## Computed mean nearest-neighbour distance and band gap of selected films with (110) faces that contain selenium

For 7 films with (110) faces that contain selenium, the mean nearest-neighbour distance and band gap were calculated with GPAW at the LDA level and are given in the table.

```
crystal          crystal structure    film  mean nearest-neighbour distance (Å)  band gap (eV)
BeSe(110)              zinc blende   7.2 Å                               2.1531            2.4
GaCuSe2(110)                 I-42d   5.9 Å                               2.3375            0.5
ZnSe(110)              zinc blende  11.8 Å                               2.3728            1.7
CdSe(110)                rock salt   9.9 Å                               2.6973            0.0
K2Se3(110)                  Cmc2_1  12.0 Å                               2.7094            0.9
SnPb2TeSe2(110)             I4/mmm   9.2 Å                               2.9464            0.2
PbSe(110)                rock salt   6.4 Å                               2.9470            0.0
```

For most crystals in the table, a larger mean nearest-neighbour distance corresponds to a smaller band gap. One exception is SnPb2TeSe2(110). Its mean nearest-neighbour distance is larger than that of CdSe(110) (2.9464 Å against 2.6973 Å), but its band gap, 0.2 eV, is larger than that of CdSe(110), 0.0 eV. PbSe(110) has the largest mean nearest-neighbour distance (2.9470 Å) and BeSe(110) the smallest (2.1531 Å).